This table lists band gap and effective hole mass for 7 crystals of space group P6_3mc, all calculated with HSE06 in VASP 6.6.1.

```
crystal  band gap (eV)  hole mass (mₑ)
CuCSN             3.49            0.76
ZnS               3.32            0.44
SiC               3.17            0.58
SrNiO3            3.08            2.18
CaAlAsO           2.88            0.32
CaGaAsO           2.47            0.23
CaInAsO           1.59            0.24
```

CuCSN has the largest band gap here, 3.49 eV. At the other end is CaInAsO, with 1.59 eV. Roughly speaking, crystals with a larger effective hole mass tend to have a larger band gap too. It doesn't hold for SrNiO3 compared with ZnS. Its effective hole mass is larger (2.18 mₑ against 0.44 mₑ), yet its band gap, at 3.08 eV, is smaller than that of ZnS, at 3.32 eV. Averaged over the 3 crystals that contain calcium, band gap comes to 2.31 eV. For all the others it's 3.27 eV.